This table covers 13 films that contain selenium. The columns give surface energy and mean nearest-neighbour distance, calculated with PET-OMat-S using UPET 0.3.1.

```json
[
  {"crystal": "Zn4SeS3(11-20)", "crystal structure": "P3m1", "film": "5.7 Å", "surface energy (J/m²)": 0.376, "mean nearest-neighbour distance (Å)": 2.3135},
  {"crystal": "Sc2Ge2Te4Se(010)", "crystal structure": "Cm", "film": "11.5 Å", "surface energy (J/m²)": 0.102, "mean nearest-neighbour distance (Å)": 2.7399},
  {"crystal": "GaCuSeS(11-20)", "crystal structure": "P3m1", "film": "3.9 Å", "surface energy (J/m²)": 0.144, "mean nearest-neighbour distance (Å)": 2.2924},
  {"crystal": "Mg3TeSeS(11-20)", "crystal structure": "P3m1", "film": "8.5 Å", "surface energy (J/m²)": 0.342, "mean nearest-neighbour distance (Å)": 2.5183},
  {"crystal": "SnSe(001)", "crystal structure": "rock salt", "film": "6.0 Å", "surface energy (J/m²)": 0.051, "mean nearest-neighbour distance (Å)": 2.7279},
  {"crystal": "Pb3Te2Se(10-10)", "crystal structure": "P-3m1", "film": "15.8 Å", "surface energy (J/m²)": 0.284, "mean nearest-neighbour distance (Å)": 3.0388},
  {"crystal": "CsRbLu2Se4(010)", "crystal structure": "C2/m", "film": "4.2 Å", "surface energy (J/m²)": 0.258, "mean nearest-neighbour distance (Å)": 2.9346},
  {"crystal": "In2SeS(100)", "crystal structure": "Pmn2_1", "film": "4.1 Å", "surface energy (J/m²)": 0.197, "mean nearest-neighbour distance (Å)": 2.5505},
  {"crystal": "SrAlGaSe4(100)", "crystal structure": "P4/nbm", "film": "11.5 Å", "surface energy (J/m²)": 0.171, "mean nearest-neighbour distance (Å)": 2.5410},
  {"crystal": "YbTlSeS(11-20)", "crystal structure": "R3m", "film": "6.3 Å", "surface energy (J/m²)": 0.620, "mean nearest-neighbour distance (Å)": 2.6965},
  {"crystal": "ZnCd3Se2S2(11-20)", "crystal structure": "R3m", "film": "10.3 Å", "surface energy (J/m²)": 0.227, "mean nearest-neighbour distance (Å)": 2.5002},
  {"crystal": "Na2CdSnSe4(010)", "crystal structure": "C2/m", "film": "6.0 Å", "surface energy (J/m²)": 0.325, "mean nearest-neighbour distance (Å)": 2.6811},
  {"crystal": "ZnCdHgSe3(11-20)", "crystal structure": "P3m1", "film": "8.6 Å", "surface energy (J/m²)": 0.178, "mean nearest-neighbour distance (Å)": 2.5415}
]
```

For the surface energy, SnSe(001) marks the low end of the table and YbTlSeS(11-20) the high end. In these data, the mean nearest-neighbour distance does not follow the surface energy in any clear way.